The table below lists the density, mean nearest-neighbour distance and band gap of 9 crystals of space group I-4, calculated with PBEsol in VASP 6.6.1. The mean atomic mass is not a calculated result. It follows directly from the formula.

| crystal | density (g/cm³) | mean atomic mass (u) | mean nearest-neighbour distance (Å) | band gap (eV) |
|---|---|---|---|---|
| ScPO4 | 1.79 | 23 | 1.606 | 5.23 |
| HfTiSi2O8 | 6.17 | 34 | 1.728 | 2.50 |
| Zn4SnO5 | 5.87 | 46 | 2.014 | 0.93 |
| BeAg2SiS4 | 4.26 | 48 | 2.210 | 2.17 |
| Sr2WMoO8 | 5.58 | 49 | 1.916 | 3.89 |
| GaAgSnS4 | 4.33 | 61 | 2.337 | 1.38 |
| CaMgW2Se8 | 5.64 | 89 | 2.416 | 0.00 |
| Li2SnPbTe4 | 4.97 | 106 | 2.793 | 0.25 |
| Cu2HgGeTe4 | 6.72 | 114 | 2.583 | 0.00 |

Where the mean nearest-neighbour distance is larger, the band gap is usually smaller. An exception is Li2SnPbTe4: its mean nearest-neighbour distance is larger than that of CaMgW2Se8 (2.793 Å against 2.416 Å), yet its band gap is larger (0.25 eV against 0.00 eV). Mean band gap: 3.14 eV for the 4 crystals that contain oxygen, 0.76 eV for all others.